## Minimum direct gaps of crystals that contain zinc

The minimum direct gaps given here for 10 crystals that contain zinc were obtained by calculation, with r2SCAN as the method and VASP 6.6.1 as the code. The structures used here were relaxed beforehand with LDA, a separate method from the one used for the properties. Unlike the other columns, the mean atomic mass comes from the formula of each crystal rather than from the calculations.

```
crystal	structure	minimum direct gap (eV)	mean atomic mass (u)
ZnCdTe2	R3m	1.4	108
ZnTe	zinc blende	2.2	96
LiZnSb	P6_3mc	0.9	65
MgZnSe2	P3m1	2.4	62
MgZn4HgS6	R3m	1.6	57
MgZn2O3	Cm	2.1	34
Mg3ZnS4	P4/mmm	2.3	33
ScZnAlO4	R3m	3.9	29
Mg2ZnO3	P2_1/m	4.1	27
Mg3ZnO4	P4/mmm	4.7	25
```

Looking at the minimum direct gap column, Mg3ZnO4 stands at the top with 4.7 eV, whereas LiZnSb, at 0.9 eV, has the smallest minimum direct gap of the table. Comparing the columns shows that a smaller minimum direct gap mostly accompanies a higher mean atomic mass, even if the pattern has exceptions. The comparison between ZnTe and MgZn4HgS6 departs from this pattern, since ZnTe has the higher mean atomic mass, 96 u against 57 u, while its minimum direct gap is larger, 2.2 eV against 1.6 eV.